Calculated values of electron affinity, ionisation energy and minimum direct gap are reported here for 8 films that contain indium. They were obtained with VASP at the SCAN level. All calculations used structures that had been relaxed beforehand with PBEsol.

```
crystal           crystal structure                    film  electron affinity (eV)  ionisation energy (eV)  minimum direct gap (eV)
AlIn2Cu3O6(100)                C2/m                  21.1 Å                     5.5                   5.931                      0.4
InSb(110)               zinc blende                  13.9 Å                     4.0                   4.602                      0.6
YIn2N3(010)                    Immm                   9.6 Å                     3.4                   4.130                      0.7
ScInN2(110)                  P4/mmm                  11.4 Å                     3.5                   3.881                      0.9
GaInN2(11-20)                     –  8 Å, In at the surface                     4.6                   5.630                      1.0
AlGaIn2N4(11-20)                R3m                   6.7 Å                     4.4                   5.557                      1.2
Al2Ga2InP5(100)                Imm2                   7.8 Å                     4.2                   5.566                      1.9
GaInO3(100)                    C2/m                  19.0 Å                     4.7                   7.020                      2.4
```

On the whole, the electron affinity tends to be larger where the ionisation energy is higher. The trend does not hold for YIn2N3(010) and ScInN2(110). The ionisation energy is higher for YIn2N3(010) (4.130 eV) than for ScInN2(110) (3.881 eV), but the electron affinity of YIn2N3(010), 3.4 eV, is smaller than the 3.5 eV of ScInN2(110). Averaged over the 3 crystals that contain aluminium, the electron affinity is 4.7 eV. For the other crystals the average is 4.0 eV.